## The band gap, surface energy, work function and mean nearest-neighbour distance of films that contain magnesium

The table below holds the band gap, surface energy, work function and mean nearest-neighbour distance of 11 films that contain magnesium, obtained from PBEsol calculations performed in the unnamed code.

```
crystal	crystal structure	film	band gap (eV)	surface energy (J/m²)	work function (eV)	mean nearest-neighbour distance (Å)
MgTi(110)	CsCl type	7.1 Å	0.00	1.5	4.199	2.791
MgCdO2(10-10)	R-3m	4.5 Å	0.00	1.6	4.692	2.002
Li2Mg4CoAu(11-20)	R-3m	4.5 Å	0.00	0.9	3.599	2.625
MgNb2S4(100)	Pnnm	11.5 Å	0.00	1.7	4.597	2.448
Mg2Ge(311)	antifluorite	17.3 Å	0.00	1.2	3.847	2.680
Mg3Zn2O5(100)	C2/m	12.9 Å	0.00	2.7	5.125	2.007
Mg2PtSn(0001)	P6_3/mmc	16.9 Å	0.00	1.0	2.675	2.707
MgSc(110)	CsCl type	10.1 Å	0.00	1.1	3.769	3.070
LiMgAs(100)	P4/nmm	11.8 Å	0.00	0.9	3.681	2.557
MgNi2Sn(110)	Heusler	8.6 Å	0.00	1.2	4.155	2.566
Mg2Si(311)	antifluorite	22.9 Å	0.00	1.3	3.721	2.664
```

A higher surface energy mostly goes with a larger work function. Mg2PtSn(0001) departs from this trend: its surface energy of 1.0 J/m² exceeds the 0.9 J/m² of LiMgAs(100), yet its work function of 2.675 eV is smaller than the 3.681 eV of LiMgAs(100).